Below are 12 crystals of space group F-43m that contain oxygen with their lattice parameter a and formation energy, as calculated in MACE 0.3.16 with MACE-MPA-0+D3(BJ). The mean atomic mass column is taken from the formula rather than from the calculations.

| crystal | a (Å) | mean atomic mass (u) | formation energy (eV/atom) |
|---|---|---|---|
| MgZnAl4O8 | 8.116 | 23 | -3.032 |
| Mg4SiGeO8 | 8.217 | 23 | -2.790 |
| TiSiO4 | 7.922 | 23 | -2.982 |
| BaNaTiNbO6 | 7.996 | 40 | -2.949 |
| ZnGa4CdO8 | 8.545 | 42 | -1.919 |
| HgSO4 | 8.550 | 49 | -1.054 |
| MgIn4CdO8 | 9.124 | 52 | -1.872 |
| Cu8SeO3 | 8.955 | 53 | -0.135 |
| BaCaHfSnO6 | 8.228 | 57 | -2.992 |
| BaHfTiSnO6 | 8.120 | 58 | -3.003 |
| BaSrZrPbO6 | 8.488 | 62 | -2.680 |
| CaHfSnPbO6 | 8.173 | 64 | -2.570 |

The largest lattice parameter a in the table belongs to MgIn4CdO8 (9.124 Å), the smallest lattice parameter a to TiSiO4 (7.922 Å). There is a rough trend that the lattice parameter a is larger where the formation energy is higher.

TiSiO4 and MgZnAl4O8 do not follow this. The formation energy of TiSiO4 is higher (-2.982 eV/atom versus -3.032 eV/atom), but its lattice parameter a of 7.922 Å is smaller than the 8.116 Å of MgZnAl4O8. If we split the table, the 3 crystals that contain titanium average 8.013 Å in lattice parameter a, and the remaining ones 8.488 Å.

These results don't settle whether each crystal can be made. Some of them have only ever existed on paper.